### Films that contain aluminium, minimum direct gap, ionisation energy and electron affinity

The 6 films that contain aluminium in the table are listed with their minimum direct gap, ionisation energy and electron affinity. These were obtained from calculations with r2SCAN+rVV10 in the unnamed plane-wave code. The geometries come from an earlier relaxation with r2SCAN.

```
crystal             crystal structure   film  minimum direct gap (eV)  ionisation energy (eV)  electron affinity (eV)
AlGaO3(010)                        Cc  5.6 Å                     3.73                   7.353                   3.643
Al2Ga2AsP3(010)                    Cm  3.9 Å                     2.48                   5.979                   3.670
Al2In3As5(11-20)                  R3m  8.4 Å                     1.52                   5.365                   3.892
AlGa2InSb4(11-20)                 R3m  8.8 Å                     1.25                   4.881                   3.929
AlInP2(11-20)                     R3m  8.0 Å                     1.96                   5.745                   4.036
Al2GaIn2As5(11-20)                R3m  6.2 Å                     0.85                   5.404                   4.705
```

The minimum direct gap ranges from 0.85 eV for Al2GaIn2As5(11-20) to 3.73 eV for AlGaO3(010). The electron affinity tends to fall as the minimum direct gap rises. Compare AlInP2(11-20) with Al2In3As5(11-20): the minimum direct gap is 1.96 eV and 1.52 eV, so AlInP2(11-20) has the larger minimum direct gap. The electron affinity of AlInP2(11-20) (4.036 eV) is nevertheless larger than that of Al2In3As5(11-20) (3.892 eV).